The table lists the elastic constant C13, elastic constant C33 and bulk modulus of 15 crystals of four elements, calculated with SG4 in VASP 6.6.1.

```
crystal              C13 (GPa)  C33 (GPa)  bulk modulus (GPa)
GaAgHg2Te4 (I-42m)       38.86       55.9                  45
In4GeSb2Te (I-42m)       33.90       60.2                  43
Zn2GaAgTe4 (I-42m)       41.18       65.4                  50
InCdAsTe (R3m)           31.04       84.9                  47
GaHgSbTe (R3m)           29.83       91.1                  46
Al4GaSb2As3 (I-4m2)      49.70       91.4                  65
GaHgSbSe (R3m)           31.78       99.5                  51
Ga3CuP2Te2 (P-4m2)       53.93      102.8                  70
Ba2HfSe2S2 (I4/mmm)      25.40      105.4                  59
InCu2BSe4 (I-4)          66.52      107.2                  79
Ga3CuP2Se2 (P-4m2)       60.87      112.0                  78
Al4GaAs3P2 (I-4m2)       59.50      116.1                  78
AlTlAsP (R3m)            35.75      118.3                  64
Ga3CuP2S2 (P-4m2)        67.62      121.8                  87
Al4GaAs3N2 (I-4m2)       78.91      137.8                 105
```

Where the elastic constant C33 is higher, the bulk modulus is usually higher too. One departure from the trend concerns AlTlAsP and InCu2BSe4. The elastic constant C33 is 118.3 GPa for AlTlAsP and 107.2 GPa for InCu2BSe4, while the bulk modulus is 64 GPa and 79 GPa respectively, so the bulk modulus of AlTlAsP is lower. The bulk modulus decreases steadily down the group in the series Ga3CuP2S2 87 GPa, Ga3CuP2Se2 78 GPa, Ga3CuP2Te2 70 GPa. Averaged over the 6 crystals that contain tellurium, the bulk modulus is 50 GPa, compared with 74 GPa for the remaining entries.